Below are the calculated band gap and surface energy of 10 films with (11-20) faces. All values were obtained with r2SCAN in VASP.

| crystal | crystal structure | film | band gap (eV) | surface energy (J/m²) |
|---|---|---|---|---|
| CdHgTeSe(11-20) | P3m1 | 9.1 Å | 1.30 | 0.164 |
| MgZnTe2(11-20) | R3m | 6.6 Å | 2.30 | 0.357 |
| AlGa2Sb2As(11-20) | P3m1 | 4.2 Å | 1.65 | 0.473 |
| Mg2Zn2SeS3(11-20) | P3m1 | 5.9 Å | 3.18 | 0.574 |
| Al3Ga2Sb5(11-20) | R3m | 8.7 Å | 0.94 | 0.608 |
| Ge5C(11-20) | P3m1 | 5.7 Å | 0.00 | 0.645 |
| SrAlSi(11-20) | P-6m2 | 6.4 Å | 0.00 | 0.990 |
| Ni2MoSi3(11-20) | R3m | 5.6 Å | 0.00 | 1.959 |
| IrRu(11-20) | R-3m | 6.7 Å | 0.00 | 3.131 |
| TaNbN2(11-20) | P-6m2 | 4.4 Å | 0.00 | 3.333 |

Crystals with a larger band gap tend to have a lower surface energy. The tendency does not hold for Mg2Zn2SeS3(11-20) and CdHgTeSe(11-20). Although Mg2Zn2SeS3(11-20) has the larger band gap, 3.18 eV compared with 1.30 eV, its surface energy of 0.574 J/m² is higher than the 0.164 J/m² of CdHgTeSe(11-20).